The table lists longitudinal speed of sound and elastic constant C12 for 11 crystals of space group R3m. All values were calculated with EAM in LAMMPS.

```json
[
  {"crystal": "AlCoCu2", "longitudinal speed of sound (km/s)": 4.27, "C12 (GPa)": 65.3},
  {"crystal": "Ti2Al2Cu", "longitudinal speed of sound (km/s)": 5.31, "C12 (GPa)": 71.9},
  {"crystal": "Al2CuAg", "longitudinal speed of sound (km/s)": 5.13, "C12 (GPa)": 88.6},
  {"crystal": "Al2Cu2Ag", "longitudinal speed of sound (km/s)": 5.00, "C12 (GPa)": 90.6},
  {"crystal": "CoNi3Ag4", "longitudinal speed of sound (km/s)": 4.37, "C12 (GPa)": 98.5},
  {"crystal": "Fe2Co2Ni", "longitudinal speed of sound (km/s)": 4.97, "C12 (GPa)": 108.5},
  {"crystal": "Al3CoNi", "longitudinal speed of sound (km/s)": 6.39, "C12 (GPa)": 110.5},
  {"crystal": "Fe2Co2Pd", "longitudinal speed of sound (km/s)": 4.86, "C12 (GPa)": 114.5},
  {"crystal": "Fe2Co2Pt", "longitudinal speed of sound (km/s)": 4.29, "C12 (GPa)": 126.8},
  {"crystal": "Co2NiPt", "longitudinal speed of sound (km/s)": 4.50, "C12 (GPa)": 148.6},
  {"crystal": "W3Mo4", "longitudinal speed of sound (km/s)": 5.84, "C12 (GPa)": 200.9}
]
```

Al3CoNi has the highest longitudinal speed of sound in the table, 6.39 km/s. AlCoCu2 has the lowest longitudinal speed of sound, 4.27 km/s. The longitudinal speed of sound does not follow the elastic constant C12 in any clear way in these data.

For Fe2Co2Ni 4.97 km/s, Fe2Co2Pd 4.86 km/s, Fe2Co2Pt 4.29 km/s, only one element differs, going down its group. Each step lowers the longitudinal speed of sound. Fe2Co2Ni and Al3CoNi have nearly the same elastic constant C12, 108.5 GPa and 110.5 GPa. Their longitudinal speed of sound differs clearly: 4.97 km/s for Fe2Co2Ni, 6.39 km/s for Al3CoNi.